For 19 films that contain rubidium, the mean nearest-neighbour distance, band gap and ionisation energy were calculated with PBEsol using Quantum ESPRESSO, and the results are collected in the table below.

```json
[
  {"crystal": "RbAg2Br3(001)", "crystal structure": "–", "film": "10 Å, Ag at the surface", "mean nearest-neighbour distance (Å)": 2.9165, "band gap (eV)": 1.3, "ionisation energy (eV)": 6.81},
  {"crystal": "Rb2Se(111)", "crystal structure": "antifluorite", "film": "9.2 Å", "mean nearest-neighbour distance (Å)": 3.4378, "band gap (eV)": 1.8, "ionisation energy (eV)": 3.10},
  {"crystal": "RbAuO(110)", "crystal structure": "I4/mmm", "film": "20.9 Å", "mean nearest-neighbour distance (Å)": 2.2828, "band gap (eV)": 1.4, "ionisation energy (eV)": 3.29},
  {"crystal": "CsRb3CuIrC4(11-20)", "crystal structure": "P3m1", "film": "10.9 Å", "mean nearest-neighbour distance (Å)": 2.0821, "band gap (eV)": 0.7, "ionisation energy (eV)": 1.93},
  {"crystal": "Rb2ICl(110)", "crystal structure": "P4/mmm", "film": "11.7 Å", "mean nearest-neighbour distance (Å)": 3.4152, "band gap (eV)": 3.6, "ionisation energy (eV)": 5.20},
  {"crystal": "RbLiF2(001)", "crystal structure": "C2/c", "film": "7.7 Å", "mean nearest-neighbour distance (Å)": 2.0249, "band gap (eV)": 5.2, "ionisation energy (eV)": 6.08},
  {"crystal": "CsRbTiF6(11-20)", "crystal structure": "P3m1", "film": "6.0 Å", "mean nearest-neighbour distance (Å)": 2.0725, "band gap (eV)": 5.0, "ionisation energy (eV)": 7.61},
  {"crystal": "RbKCl2(11-20)", "crystal structure": "R-3m", "film": "6.8 Å", "mean nearest-neighbour distance (Å)": 3.1091, "band gap (eV)": 4.1, "ionisation energy (eV)": 5.57},
  {"crystal": "CsRbNiF6(110)", "crystal structure": "F-43m", "film": "12.3 Å", "mean nearest-neighbour distance (Å)": 2.0474, "band gap (eV)": 1.5, "ionisation energy (eV)": 7.48},
  {"crystal": "RbI(001)", "crystal structure": "–", "film": "8 Å, Rb at the surface", "mean nearest-neighbour distance (Å)": 3.5570, "band gap (eV)": 3.8, "ionisation energy (eV)": 5.63},
  {"crystal": "RbAuTe(001)", "crystal structure": "Pmma", "film": "14.4 Å", "mean nearest-neighbour distance (Å)": 2.9556, "band gap (eV)": 0.9, "ionisation energy (eV)": 3.55},
  {"crystal": "CsRbSnF6(11-20)", "crystal structure": "P3m1", "film": "6.2 Å", "mean nearest-neighbour distance (Å)": 2.1575, "band gap (eV)": 5.4, "ionisation energy (eV)": 7.83},
  {"crystal": "Rb2S3(100)", "crystal structure": "Cmc2_1", "film": "7.4 Å", "mean nearest-neighbour distance (Å)": 2.5386, "band gap (eV)": 1.6, "ionisation energy (eV)": 4.47},
  {"crystal": "CsRbO2(100)", "crystal structure": "Imm2", "film": "4.2 Å", "mean nearest-neighbour distance (Å)": 2.0807, "band gap (eV)": 1.1, "ionisation energy (eV)": 2.01},
  {"crystal": "Rb3Sb(0001)", "crystal structure": "P6_3/mmc", "film": "11.1 Å", "mean nearest-neighbour distance (Å)": 3.6795, "band gap (eV)": 0.3, "ionisation energy (eV)": 2.12},
  {"crystal": "RbBr(110)", "crystal structure": "CsCl type", "film": "8.6 Å", "mean nearest-neighbour distance (Å)": 3.4943, "band gap (eV)": 3.6, "ionisation energy (eV)": 5.22},
  {"crystal": "RbAuO2(100)", "crystal structure": "Cmcm", "film": "9.4 Å", "mean nearest-neighbour distance (Å)": 2.1833, "band gap (eV)": 1.1, "ionisation energy (eV)": 3.59},
  {"crystal": "Rb2S(010)", "crystal structure": "Pnma", "film": "10.1 Å", "mean nearest-neighbour distance (Å)": 3.1569, "band gap (eV)": 1.6, "ionisation energy (eV)": 2.92},
  {"crystal": "Cs2RbBr3(001)", "crystal structure": "–", "film": "10 Å, Cs at the surface", "mean nearest-neighbour distance (Å)": 3.4222, "band gap (eV)": 4.3, "ionisation energy (eV)": 5.47}
]
```

The ionisation energy and the band gap broadly move together: crystals with a higher ionisation energy mostly show a larger band gap. The tendency does not hold for RbAg2Br3(001) and Rb2ICl(110). The ionisation energy is 6.81 eV for RbAg2Br3(001) and 5.20 eV for Rb2ICl(110), while the band gap is 1.3 eV and 3.6 eV respectively, so the band gap of RbAg2Br3(001) is smaller. Another such case is CsRbNiF6(110). Its ionisation energy is higher than that of Cs2RbBr3(001) (7.48 eV and 5.47 eV respectively), yet its band gap is smaller (1.5 eV as opposed to 4.3 eV). The largest band gap in the table belongs to CsRbSnF6(11-20), at 5.4 eV, and the smallest to Rb3Sb(0001), at 0.3 eV.